The following table contains calculated values of elastic constant C33, elastic constant C11 and Young's modulus for 7 crystals of space group P4/mmm. The calculations were carried out in MACE with MACE-MPA-0.

| crystal | C33 (GPa) | C11 (GPa) | Young's modulus (GPa) |
|---|---|---|---|
| Cs2LiInI6 | 10 | 30 | 13.4 |
| FeNiPd2 | 209 | 252 | 204.8 |
| Ba2CeSnO6 | 196 | 199 | 154.7 |
| RbMg4As2P | 33 | 67 | 36.1 |
| AgRu3 | 226 | 370 | 226.9 |
| SrNb2SnO6 | 294 | 327 | 139.8 |
| Ba2HfTaO6 | 278 | 292 | 204.8 |

Of all crystals in the table, AgRu3 has the highest Young's modulus, 226.9 GPa, while Cs2LiInI6 has the lowest Young's modulus, 13.4 GPa. In general, the Young's modulus tends to be higher where the elastic constant C11 is higher. This is a tendency, not a strict rule. The trend does not hold everywhere. Compared with FeNiPd2, SrNb2SnO6 has a higher elastic constant C11 (327 GPa against 252 GPa), but its Young's modulus is lower (139.8 GPa against 204.8 GPa).